### Calculated degree of spin polarisation near the Fermi level, net spin moment per atom and density of states near the Fermi level for crystals of four elements

I ran revPBE calculations in SIESTA for 7 crystals of four elements, and the table gives their degree of spin polarisation near the Fermi level, net spin moment per atom and density of states near the Fermi level. Before these calculations, I relaxed the crystal structures with LDA.

\begin{tabular}{lrrr}
\hline
crystal & degree of spin polarisation (\%) & net moment per atom (μB) & DOS within 0.2 eV of the Fermi level (states/eV per atom) \\
\hline
FeCoIrSi (F-43m) & 61.34 & 1.16 & 1.04 \\
Fe2CoNiB2 (Fmm2) & 31.25 & 0.76 & 0.91 \\
Cs2Co3SN2 (P6/mmm) & 30.99 & 0.80 & 0.90 \\
Fe3CoNiPt (P3m1) & 47.69 & 1.74 & 0.76 \\
HfTiFe2O6 (R3) & 49.42 & 0.75 & 0.52 \\
FeCoRuSi (F-43m) & 33.13 & 1.14 & 0.47 \\
La2TiFeO6 (P4/mmm) & 59.13 & 0.18 & 0.38 \\
\hline
\end{tabular}

I see no clear connection between the density of states near the Fermi level and the degree of spin polarisation near the Fermi level of these crystals. The highest degree of spin polarisation near the Fermi level in the table belongs to FeCoIrSi (61.34 %), the lowest to Cs2Co3SN2 (30.99 %).